# Formation energy, volume per atom and density of states near the Fermi level of crystals that contain tin

Values of formation energy, volume per atom and density of states near the Fermi level for 9 crystals that contain tin are given below. They were calculated with Quantum ESPRESSO at the WC level.

| crystal | structure | formation energy (eV/atom) | volume per atom (Å³) | DOS within 0.2 eV of the Fermi level (states/eV per atom) |
|---|---|---|---|---|
| SnPb | P4/mmm | 0.124 | 30.061 | 0.59 |
| Si2GeSn | R3m | 0.108 | 23.981 | 0.06 |
| Hf2GeSn | R3m | -0.005 | 21.890 | 0.49 |
| LiMgAgSn | F-43m | -0.301 | 18.535 | 0.19 |
| AgPd2Sn | P4/mmm | -0.347 | 16.530 | 0.62 |
| LiMgAuSn | F-43m | -0.448 | 18.233 | 0.18 |
| ZrNi2Sn | Heusler | -0.540 | 15.152 | 0.58 |
| LiMgPtSn | F-43m | -0.685 | 16.717 | 0.27 |
| ZrRh2Sn | Heusler | -0.773 | 16.854 | 0.93 |

- In most cases, the crystal with the larger volume per atom also has the higher formation energy.
- Compare ZrRh2Sn with AgPd2Sn. The volume per atom is 16.854 Å³ for ZrRh2Sn and 16.530 Å³ for AgPd2Sn. The formation energy is -0.773 eV/atom for ZrRh2Sn and -0.347 eV/atom for AgPd2Sn, so ZrRh2Sn has the lower formation energy despite its larger volume per atom.
- With 16.530 Å³ and 16.854 Å³, the volumes per atom of AgPd2Sn and ZrRh2Sn nearly match. Their formation energies, -0.347 eV/atom and -0.773 eV/atom, do not.
- The largest volume per atom is found for SnPb, with 30.061 Å³. The smallest is found for ZrNi2Sn, with 15.152 Å³.

Calculations of this kind do not show whether all of these crystals can be made. Some exist only on paper.